Calculated mean nearest-neighbour distance, density and formation energy of crystals that contain scandium

We calculated the mean nearest-neighbour distance, density and formation energy of 11 crystals that contain scandium. The method was PBE, and the program was CP2K. The results are in the table. The mean atomic mass in the table followed directly from each formula.

```
crystal,structure,mean atomic mass (u),mean nearest-neighbour distance (Å),density (g/cm³),formation energy (eV/atom)
Sc3Cd2AgSn3,Amm2,92,2.90,6.551,-0.327
CaSc2Ge2,P4mm,55,2.72,2.997,-0.424
LaSc2S3,Immm,54,2.64,4.407,-1.948
Sc3C2I,P-3m1,48,2.44,4.624,-0.766
CaScAgN2,R3m,44,2.24,4.729,-0.530
ScTaPb2O6,Fm-3m,74,2.18,8.907,-2.405
LaScO3,R-3c,46,2.16,5.670,-3.476
Sc2AlGaIn2N6,Cm,42,2.02,4.990,-0.790
YScMn2O6,P-3m1,34,1.98,4.678,-2.671
ScTaO4,C2/m,48,1.94,5.807,-3.249
LuScSi2O7,C2,35,1.74,4.775,-3.136
```

Mean nearest-neighbour distance and formation energy tended to rise together. A larger mean nearest-neighbour distance usually came with a higher formation energy. LaSc2S3 went against this. Its mean nearest-neighbour distance was larger than that of CaScAgN2 (2.64 Å against 2.24 Å). Yet its formation energy was lower: -1.948 eV/atom against -0.530 eV/atom. Among the crystals that contain oxygen, 5 in all, the formation energy averaged -2.987 eV/atom. The remaining crystals averaged -0.797 eV/atom.